Here you will find 9 single layers, each with its band gap, ionisation energy and electron affinity as calculated in GPAW at the MS2 level. The structures used here come from an earlier relaxation with PBE.

| crystal | band gap (eV) | ionisation energy (eV) | electron affinity (eV) |
|---|---|---|---|
| SnO | 3.17 | 5.68 | 2.51 |
| PbO | 2.68 | 4.73 | 2.05 |
| HfBrN | 2.29 | 6.36 | 4.07 |
| ZrBrN | 2.13 | 6.66 | 4.53 |
| GeBrN | 1.73 | 6.62 | 4.89 |
| Hf3TeS5 | 1.11 | 6.10 | 4.99 |
| WMoTe4 | 1.08 | 4.94 | 3.86 |
| HfSe2 | 0.80 | 5.83 | 5.03 |
| CrGeTe3 | 0.51 | 5.17 | 4.66 |

In general, where the band gap is larger, the electron affinity is smaller, with some exceptions. ZrBrN does not fit this tendency. Its band gap is larger than that of WMoTe4 (2.13 eV against 1.08 eV), yet its electron affinity is larger (4.53 eV against 3.86 eV). Looking at the band gap, CrGeTe3 is at the low end of the table with 0.51 eV and SnO at the high end with 3.17 eV.